The table below collects the surface energy and mean nearest-neighbour distance for 7 films that contain molybdenum. Every value comes from a PET-OMat-S calculation carried out in UPET.

\begin{tabular}{lrrrr}
\hline
crystal & crystal structure & film & surface energy (J/m²) & mean nearest-neighbour distance (Å) \\
\hline
TiCo2MoSi2(010) & Pmc2\_1 & 6.9 Å & 2.64 & 2.36 \\
CrMo2(110) & I4/mmm & 4.3 Å & 2.64 & 2.40 \\
MnMo(100) & Cmmm & 7.8 Å & 2.75 & 2.52 \\
AlRu2Mo(110) & Heusler & 6.4 Å & 2.21 & 2.59 \\
Mo3Si4Ge2(001) & C2/m & 12.4 Å & 1.65 & 2.59 \\
TiMo2(010) & P2\_1/m & 6.6 Å & 2.40 & 2.63 \\
Nb2Mo3(110) & C2/m & 12.7 Å & 2.73 & 2.69 \\
\hline
\end{tabular}

No clear trend connects the mean nearest-neighbour distance with the surface energy here. Among the crystals listed, the largest mean nearest-neighbour distance belongs to Nb2Mo3(110) (2.69 Å) and the smallest mean nearest-neighbour distance to TiCo2MoSi2(010) (2.36 Å).